Crystals of space group Cmmm: computed density of states near the Fermi level and Fermi velocity

For 9 crystals of space group Cmmm, the density of states near the Fermi level and Fermi velocity were calculated with TPSS using VASP. The values are given below. Structural relaxation was done separately with PBEsol, and the relaxed structures were used as input. The mean atomic mass in the table is not a result of the calculations but follows directly from the formula.

```
crystal,mean atomic mass (u),DOS within 0.2 eV of the Fermi level (states/eV per atom),mean Fermi velocity (×10⁵ m/s)
TaW,182.39,0.71,6.6
MnAu3,161.46,0.42,6.2
FePt3,160.27,0.94,3.9
WMo,139.90,0.52,7.8
CrW,117.92,0.64,5.6
Fe2CoPt,91.43,0.89,3.1
Ti2SnO,57.61,0.38,3.8
Ti2GeO,46.09,0.35,3.5
Ti2SiO,34.95,0.34,3.5
```

- The highest Fermi velocity in the table is found for WMo (7.8 ×10⁵ m/s), and the lowest Fermi velocity for Fe2CoPt (3.1 ×10⁵ m/s).
- Where a crystal has a higher mean atomic mass than another, its Fermi velocity is in most cases higher as well.
- A counterexample is given by MnAu3 and WMo. Although MnAu3 has the higher mean atomic mass (161.46 u against 139.90 u), a lower Fermi velocity is obtained for it (6.2 ×10⁵ m/s against 7.8 ×10⁵ m/s).
- MnAu3 and FePt3 have almost the same mean atomic mass (161.46 u and 160.27 u), but clearly differ in Fermi velocity (6.2 ×10⁵ m/s and 3.9 ×10⁵ m/s).